# Crystals of three elements: elastic constant C44, maximum zone-centre phonon frequency without LO shift and elastic constant C13

The following table holds 13 crystals of three elements. For each of them the elastic constant C44, maximum zone-centre phonon frequency without LO shift and elastic constant C13 were calculated with MACE-MPA-0, and the program used was MACE 0.3.16.

```
crystal           C44 (GPa)  max. phonon at Γ, no LO shift (cm⁻¹)  C13 (GPa)
TiSiO4 (P-42_1m)        159                                 861.0      170.0
TiWSi4 (P4/nmm)         134                                 400.7       94.4
VWN2 (P-6m2)            133                                 449.5      184.8
Ta4CN3 (P-3m1)          110                                 526.4      288.5
YInN2 (R-3m)             61                                 471.1       70.7
BaSnTe2 (R-3m)           28                                 111.5       25.1
Ti4CuPd (P4/mmm)         27                                 241.0       81.6
Al4GaSb5 (R3m)           22                                 284.2       30.4
AlIn5Pt3 (P3m1)          22                                 207.4       64.7
CdZnS2 (P3m1)            18                                 303.8       36.7
CdSnP2 (R3m)             13                                 313.4       32.0
Li2VSe2 (P-4m2)          11                                 336.4       19.0
SrPd4O8 (R-3m)            6                                 493.6       59.3
```

There is a tendency for the elastic constant C44 and the elastic constant C13 to rise together: crystals with a higher elastic constant C44 usually have a higher elastic constant C13. One exception: BaSnTe2 has a higher elastic constant C44 than SrPd4O8 (28 GPa against 6 GPa), while its elastic constant C13 is lower (25.1 GPa against 59.3 GPa).

Of all the crystals in the table, TiSiO4 has the highest elastic constant C44, 159 GPa, and SrPd4O8 the lowest, 6 GPa. Splitting the table in two, we find a mean elastic constant C44 of 107 GPa for the 3 crystals that contain titanium and of 42 GPa for the rest.